**Values of formation energy and mean nearest-neighbour distance for crystals of two elements**

Calculations with PET-OMAD-S in UPET gave formation energy and mean nearest-neighbour distance for 10 crystals of two elements. The table collects the results.

```
crystal     structure  formation energy (eV/atom)  mean nearest-neighbour distance (Å)
Li3La          P4/mmm                       0.308                               3.1092
BiSb        CsCl type                       0.131                               3.3131
KBa3            Fm-3m                       0.098                               4.3034
TiTa        CsCl type                       0.092                               2.7980
Mg2Si    antifluorite                      -0.163                               2.7377
PdSn4            Ccce                      -0.294                               2.7769
RhTe2            Pnnm                      -0.385                               2.6450
SrSi2          P4_132                      -0.420                               2.6611
Hf2Al3           Fdd2                      -0.422                               2.7068
InPd3          I4/mmm                      -0.465                               2.7716
```

The mean nearest-neighbour distance is largest for KBa3 (4.3034 Å). It is smallest for RhTe2 (2.6450 Å). The mean nearest-neighbour distance and the formation energy tend to rise together in this table.

The tendency fails for InPd3 and RhTe2. The mean nearest-neighbour distance is 2.7716 Å for InPd3 and 2.6450 Å for RhTe2. The formation energy is -0.465 eV/atom for InPd3 and -0.385 eV/atom for RhTe2, so that of InPd3 is lower. The comparison of KBa3 with Li3La gives one more exception. The mean nearest-neighbour distance is 4.3034 Å for KBa3 and 3.1092 Å for Li3La, so KBa3 has the larger value. The formation energy is 0.098 eV/atom for KBa3 and 0.308 eV/atom for Li3La, which makes it lower for KBa3. The mean nearest-neighbour distance hardly separates TiTa (2.7980 Å) from InPd3 (2.7716 Å). The formation energy does, at 0.092 eV/atom against -0.465 eV/atom.